Change in volume per atom and distance to the site's neighbours for a set of lithium-doped crystals

This table holds calculated values of the change in volume per atom and distance to the site's neighbours for 10 lithium-doped crystals. All calculations used SevenNet-0 and were run in SevenNet.

| crystal | crystal structure | defect | change in volume (%) | mean distance to neighbours (Å) |
|---|---|---|---|---|
| Cu5AgSn2 | Amm2 | Li-doped, cell of 32 atoms | 0.3 | 2.80 |
| Ag2PdO2 | Immm | Li-doped, cell of 35 atoms | -1.0 | 2.08 |
| InCuSe2 | I-42d | Li-doped, cell of 40 atoms | -1.5 | 2.50 |
| Mg2ZnO3 | C2/c | Li-doped, cell of 36 atoms | -0.9 | 2.19 |
| Cu3Ge | P6_3/mmc | Li-doped, cell of 24 atoms | 0.2 | 2.63 |
| SrMg2As2 | P-3m1 | Li-doped, −3% biaxial strain in the (0001) plane, cell of 30 atoms | -0.2 | 2.68 |
| Cs2NaInF6 | Fm-3m | Li-doped, cell of 40 atoms | -0.4 | 2.44 |
| AlCu | WC type | Li-doped, cell of 36 atoms | 0.6 | 2.72 |
| Mg2Zn3S5 | R3m | Li-doped, cell of 40 atoms | -0.3 | 2.38 |
| SiGe | zinc blende | Li-doped, cell of 54 atoms | 0.5 | 2.47 |

As a rule, the distance to the site's neighbours tends to be larger where the change in volume per atom is larger. Compare Li-doped Mg2Zn3S5 and Li-doped InCuSe2: Li-doped Mg2Zn3S5 has a larger change in volume per atom, -0.3 % against -1.5 %, and still its distance to the site's neighbours of 2.38 Å is smaller than the 2.50 Å of Li-doped InCuSe2.

Li-doped SiGe and Li-doped SrMg2As2 are another exception. Li-doped SiGe has the larger change in volume per atom (0.5 % against -0.2 %), yet its distance to the site's neighbours is smaller than that of Li-doped SrMg2As2 (2.47 Å against 2.68 Å). Of all entries, Li-doped Cu5AgSn2 has the largest distance to the site's neighbours (2.80 Å), while Li-doped Ag2PdO2 has the smallest (2.08 Å). For the 4 entries that contain copper, the distance to the site's neighbours averages 2.66 Å. The remaining entries average 2.37 Å.